Crystals of space group P4/mmm that contain oxygen: calculated volume per atom, density and effective hole mass

Here we compare 10 crystals of space group P4/mmm that contain oxygen in terms of their volume per atom, density and effective hole mass. The values were computed with LAK, using VASP. The mean atomic mass column needs no calculation, since it is fixed by the formula of each crystal.

| crystal | volume per atom (Å³) | mean atomic mass (u) | density (g/cm³) | hole mass (mₑ) |
|---|---|---|---|---|
| BaHf2SnO6 | 14.490 | 70.90 | 8.13 | 0.57 |
| Ba2TiSnO6 | 13.766 | 53.72 | 6.48 | 1.48 |
| Ba2TaAlO6 | 13.180 | 57.86 | 7.29 | 1.49 |
| TaAlPb2O6 | 12.458 | 71.83 | 9.57 | 0.56 |
| BaZrAl2O6 | 10.700 | 37.85 | 5.87 | 1.96 |
| BaHfAl2O6 | 10.602 | 46.58 | 7.30 | 2.10 |
| BaTiAl2O6 | 10.485 | 33.52 | 5.31 | 2.02 |
| LuYAl2O6 | 10.041 | 41.38 | 6.84 | 0.77 |
| CaHfAl2O6 | 9.773 | 36.85 | 6.26 | 0.85 |
| LiGaO2 | 8.527 | 27.17 | 5.29 | 1.30 |

In this set, no crystal exceeds TaAlPb2O6 in density (9.57 g/cm³), and none falls below LiGaO2 (5.29 g/cm³). The density and the mean atomic mass broadly go together: where the density is higher, the mean atomic mass is usually higher as well.

One exception is BaHfAl2O6: its density of 7.30 g/cm³ is higher than that of Ba2TiSnO6 (6.48 g/cm³), but its mean atomic mass, 46.58 u, is lower than the 53.72 u of Ba2TiSnO6. Although the atoms of Ba2TiSnO6 are heavier, it is the less dense of the two. The reason is that they take up more room: 13.766 Å³ per atom, against 10.602 Å³ for BaHfAl2O6.